## Results for point defects in crystals that contain molybdenum: substitution energy and change in volume per atom

The following table holds calculated values of the substitution energy and change in volume per atom for 7 point defects in crystals that contain molybdenum. The calculations were done with PET-MAD-S 1.6+D3(BJ) in UPET.

| crystal | crystal structure | defect | substitution energy (eV) | change in volume (%) |
|---|---|---|---|---|
| MoSeS | R3m | As-doped, −3% biaxial strain in the (0001) plane, cell of 36 atoms | 1.442 | 0.5 |
| W3MoTe8 | Pmm2 | Bi-doped, cell of 24 atoms | 0.940 | −0.5 |
| WMoS4 | P-6m2 | Bi-doped, cell of 24 atoms | 5.758 | 5.4 |
| WMoTeS3 | P3m1 | Bi-doped, cell of 24 atoms | 0.728 | 0.7 |
| WMoSe2S2 | P3m1 | Te-doped, cell of 24 atoms | 1.447 | 3.6 |
| MoSe2 | R3m | As-doped, cell of 36 atoms | 0.978 | −0.4 |
| WMo3S8 | Pmm2 | As-doped, cell of 24 atoms | 1.511 | 0.7 |

Of all crystals listed, Bi-doped WMoS4 has the highest substitution energy, at 5.758 eV, and Bi-doped WMoTeS3 the lowest, at 0.728 eV. A tendency can be seen for the substitution energy to be higher where the change in volume per atom is larger. An exception is seen with Bi-doped WMoTeS3 and As-doped MoSe2: Bi-doped WMoTeS3 has the larger change in volume per atom (0.7 % against −0.4 %), yet its substitution energy (0.728 eV) is lower than that of As-doped MoSe2 (0.978 eV). The defects are taken as neutral, and their energies refer to atoms exchanged with the pure elements.